Computed surface energy and work function for films that contain nickel

Calculations with LDA, performed in GPAW 26.7.0, provide the surface energy and work function of the 15 films that contain nickel shown below.

```
crystal	crystal structure	film	surface energy (J/m²)	work function (eV)
NiSnSb2(11-20)	R3m	8.3 Å	0.24	4.68
NiIr2Si6(100)	Immm	3.9 Å	1.68	5.02
TiCoNi2Si2(010)	Pmc2_1	20.5 Å	2.65	4.30
CoNiSi4(11-20)	R-3m	7.5 Å	1.86	5.21
NiWO4(001)	P2/c	9.7 Å	1.58	6.18
AlNi(10-11)	P6/mmm	4.8 Å	2.58	4.35
Ni3Sn4(001)	C2/m	14.9 Å	1.17	4.56
NiPtSi2(100)	Pmn2_1	3.5 Å	1.75	5.12
CoNi2Si6(100)	Immm	3.8 Å	1.76	4.91
NiSe(10-10)	NiAs type	6.3 Å	0.70	5.19
NiSi2(111)	fluorite	15.5 Å	1.27	4.74
Mg2Ni(101)	I4/mcm	4.0 Å	1.18	3.73
In3Ni2(0001)	P-3m1	15.7 Å	1.35	4.51
Ti2Ni2SiGe(100)	Pmn2_1	7.3 Å	2.79	4.68
K2NiAs2(100)	Cmcm	9.6 Å	0.42	3.16
```

Values of the work function extend from 6.18 eV in the case of NiWO4(001) to 3.16 eV in the case of K2NiAs2(100). A trend linking the surface energy to the work function cannot be discerned among these values.